## Overview of the maximum zone-centre phonon frequency without LO shift and lattice parameter a of crystals of space group P3m1 that contain selenium

I computed the maximum zone-centre phonon frequency without LO shift and lattice parameter a of 15 crystals of space group P3m1 that contain selenium at the SevenNet-l3i5 level with SevenNet 0.13.0, and the table below summarizes the values. Unlike the other columns, the mean atomic mass was not calculated but obtained from the formula.

```
crystal      mean atomic mass (u)  max. phonon at Γ, no LO shift (cm⁻¹)  a (Å)
Mn2Zn2Te3Se                  87.8                                 154.0   4.12
Hg4TeSe3                    145.9                                 160.7   4.51
ZnCdTeSe                     96.1                                 175.1   4.36
InAuTeSe                    129.6                                 180.4   4.51
MgHgSe2                      95.7                                 250.4   4.36
Cd6TeSe2S3                   88.0                                 261.2   4.34
Cd2HgSeS2                    94.8                                 264.1   4.28
MnCd2SeS2                    70.5                                 266.1   4.20
Zn2Sn2SeS3                   67.9                                 273.6   3.90
MgZn3Se4                     67.0                                 292.8   4.10
AlAuSe2                      95.5                                 341.1   4.14
Cu2SeS                       59.5                                 349.4   3.85
BeCd5Se3S3                   75.3                                 516.4   4.17
Be2Hg2SeS3                   74.3                                 591.8   3.86
ZrCdSeC                      73.7                                 657.6   4.03
```

In general, the lattice parameter a is larger where the mean atomic mass is higher, though not in every case. This does not hold for Mn2Zn2Te3Se and MnCd2SeS2. Although the mean atomic mass of Mn2Zn2Te3Se is higher (87.8 u compared with 70.5 u), its lattice parameter a of 4.12 Å is smaller than the 4.20 Å of MnCd2SeS2.